**Crystals that contain barium and their calculated elastic constant C44, maximum zone-centre phonon frequency without LO shift, elastic constant C11 and shear modulus**

The table below lists the elastic constant C44, maximum zone-centre phonon frequency without LO shift, elastic constant C11 and shear modulus of 16 crystals that contain barium, calculated with MACE-MPA-0 in MACE.

```json
[
  {"crystal": "BaLi2O2", "structure": "I4_1/amd", "C44 (GPa)": 26, "max. phonon at Γ, no LO shift (cm⁻¹)": 734.2, "C11 (GPa)": 89.59, "shear modulus (GPa)": 26},
  {"crystal": "BaBiAsO6", "structure": "P312", "C44 (GPa)": 27, "max. phonon at Γ, no LO shift (cm⁻¹)": 598.0, "C11 (GPa)": 177.56, "shear modulus (GPa)": 33},
  {"crystal": "BaNaNbSnO6", "structure": "F-43m", "C44 (GPa)": 78, "max. phonon at Γ, no LO shift (cm⁻¹)": 780.9, "C11 (GPa)": 279.01, "shear modulus (GPa)": 86},
  {"crystal": "Ba5Si3", "structure": "I4/mcm", "C44 (GPa)": 14, "max. phonon at Γ, no LO shift (cm⁻¹)": 338.2, "C11 (GPa)": 44.92, "shear modulus (GPa)": 12},
  {"crystal": "Ba3Au2O6", "structure": "I4/mmm", "C44 (GPa)": 23, "max. phonon at Γ, no LO shift (cm⁻¹)": 514.7, "C11 (GPa)": 126.36, "shear modulus (GPa)": 27},
  {"crystal": "PaBa2YO6", "structure": "Fm-3m", "C44 (GPa)": 54, "max. phonon at Γ, no LO shift (cm⁻¹)": 737.3, "C11 (GPa)": 210.33, "shear modulus (GPa)": 60},
  {"crystal": "Ba2ZrTiSe6", "structure": "Fm-3m", "C44 (GPa)": 21, "max. phonon at Γ, no LO shift (cm⁻¹)": 245.5, "C11 (GPa)": 88.15, "shear modulus (GPa)": 23},
  {"crystal": "BaSrHf2O6", "structure": "Fm-3m", "C44 (GPa)": 88, "max. phonon at Γ, no LO shift (cm⁻¹)": 794.1, "C11 (GPa)": 316.89, "shear modulus (GPa)": 99},
  {"crystal": "BaRuO3", "structure": "cubic perovskite", "C44 (GPa)": 75, "max. phonon at Γ, no LO shift (cm⁻¹)": 437.8, "C11 (GPa)": 218.31, "shear modulus (GPa)": 61},
  {"crystal": "BaNi2AsP", "structure": "I4mm", "C44 (GPa)": 35, "max. phonon at Γ, no LO shift (cm⁻¹)": 283.3, "C11 (GPa)": 140.50, "shear modulus (GPa)": 32},
  {"crystal": "KBaZrNbO6", "structure": "F-43m", "C44 (GPa)": 78, "max. phonon at Γ, no LO shift (cm⁻¹)": 791.1, "C11 (GPa)": 300.64, "shear modulus (GPa)": 89},
  {"crystal": "Ba3Sc2O6", "structure": "I4/mmm", "C44 (GPa)": 40, "max. phonon at Γ, no LO shift (cm⁻¹)": 613.3, "C11 (GPa)": 137.99, "shear modulus (GPa)": 43},
  {"crystal": "KBa2Ta3O9", "structure": "P-3m1", "C44 (GPa)": 98, "max. phonon at Γ, no LO shift (cm⁻¹)": 630.4, "C11 (GPa)": 273.54, "shear modulus (GPa)": 84},
  {"crystal": "Ba2ZnHgO4", "structure": "P4/mmm", "C44 (GPa)": 15, "max. phonon at Γ, no LO shift (cm⁻¹)": 596.2, "C11 (GPa)": 102.52, "shear modulus (GPa)": 24},
  {"crystal": "Ba3ZrRu2O9", "structure": "P4/mmm", "C44 (GPa)": 74, "max. phonon at Γ, no LO shift (cm⁻¹)": 655.6, "C11 (GPa)": 243.19, "shear modulus (GPa)": 71},
  {"crystal": "BaF2", "structure": "fluorite", "C44 (GPa)": 23, "max. phonon at Γ, no LO shift (cm⁻¹)": 241.8, "C11 (GPa)": 85.81, "shear modulus (GPa)": 23}
]
```

On the whole, the shear modulus is higher where the elastic constant C11 is higher. The tendency does not hold for BaBiAsO6 and Ba3Sc2O6. The elastic constant C11 is 177.56 GPa for BaBiAsO6 and 137.99 GPa for Ba3Sc2O6, but the shear modulus of BaBiAsO6, 33 GPa, is lower than the 43 GPa of Ba3Sc2O6. Among the 12 crystals that contain oxygen, the shear modulus averages 59 GPa, whereas the remaining crystals average 22 GPa.